The following table holds results for 16 crystals of three elements, namely their elastic constant C11, maximum zone-centre phonon frequency without LO shift and elastic constant C33. These were computed with MACE-MPA-0 in MACE 0.3.16. No calculation is involved in the mean atomic mass, which is obtained from the formula.

| crystal | structure | C11 (GPa) | max. phonon at Γ, no LO shift (cm⁻¹) | C33 (GPa) | mean atomic mass (u) |
|---|---|---|---|---|---|
| Mn3FeGe4 | R3 | 203.47 | 249.3 | 203.77 | 63.90 |
| HfNbC2 | P4/mmm | 564.72 | 589.1 | 622.60 | 73.85 |
| Li2MgPb | P6_3/mmc | 64.78 | 352.2 | 59.40 | 61.35 |
| Mg5Hg2O7 | R-3m | 231.03 | 550.8 | 256.26 | 45.34 |
| Rh3Pb2Te2 | R-3m | 110.49 | 201.8 | 86.46 | 139.76 |
| HfTa2N3 | P-6 | 375.20 | 509.8 | 467.11 | 97.07 |
| Cu3Ag3Sn2 | R3m | 94.85 | 156.9 | 123.06 | 93.96 |
| Mg4Zn3O7 | R-3m | 290.65 | 571.7 | 306.63 | 28.95 |
| NiAg2Ru | R3m | 240.15 | 213.4 | 203.01 | 93.88 |
| Li6CdO4 | P4_2/nmc | 132.92 | 613.3 | 160.21 | 19.82 |
| TaNbN | P4/nmm | 402.09 | 486.4 | 495.37 | 95.95 |
| Y2Ga3N5 | R-3m | 249.24 | 548.7 | 324.40 | 45.70 |
| Mn5Co3Pt2 | P4/mmm | 249.67 | 265.2 | 245.82 | 84.16 |
| Al6As5P | P3m1 | 133.09 | 394.4 | 163.31 | 47.29 |
| YTiO3 | R-3c | 226.56 | 549.4 | 196.92 | 36.95 |
| HfNiPb5 | P4/mmm | 65.73 | 105.0 | 75.27 | 181.88 |

Across most of the table, the crystals with a higher elastic constant C11 are also the ones with a higher elastic constant C33. One exception is Rh3Pb2Te2 compared with Cu3Ag3Sn2: its elastic constant C11 is higher, 110.49 GPa against 94.85 GPa, but its elastic constant C33 of 86.46 GPa is lower than the 123.06 GPa of Cu3Ag3Sn2. Taken together, the 3 crystals in the table that contain nitrogen have a mean elastic constant C33 of 428.96 GPa. For the other crystals, the mean is 207.90 GPa. At 622.60 GPa, the elastic constant C33 of HfNbC2 is the highest in this set, while Li2MgPb has the lowest elastic constant C33, 59.40 GPa.